Calculated band gaps of crystals of two elements

Calculations with vdW-DF, run in SIESTA, supplied the band gaps of the 6 crystals of two elements collected in the table below. Before these calculations, the crystal structures had been relaxed with a different method, r2SCAN+D3(BJ). The mean atomic mass listed in the table is not a result of the calculations. It follows directly from the chemical formula.

```
crystal  structure  band gap (eV)  mean atomic mass (u)
AuF         I4/mmm           0.00                107.98
Sb2Se3        Pnma           0.99                 96.09
AgF         I4/mmm           0.00                 63.43
CuF         I4/mmm           0.00                 41.27
RuO4          C2/c           2.32                 33.01
LiF         I4/mmm           7.61                 12.97
```

Broadly speaking, a larger band gap goes hand in hand with a lower mean atomic mass in this table. The comparison between Sb2Se3 and CuF breaks the pattern. The band gap is 0.99 eV for Sb2Se3 and 0.00 eV for CuF, but the mean atomic mass of Sb2Se3, 96.09 u, is higher than the 41.27 u found for CuF.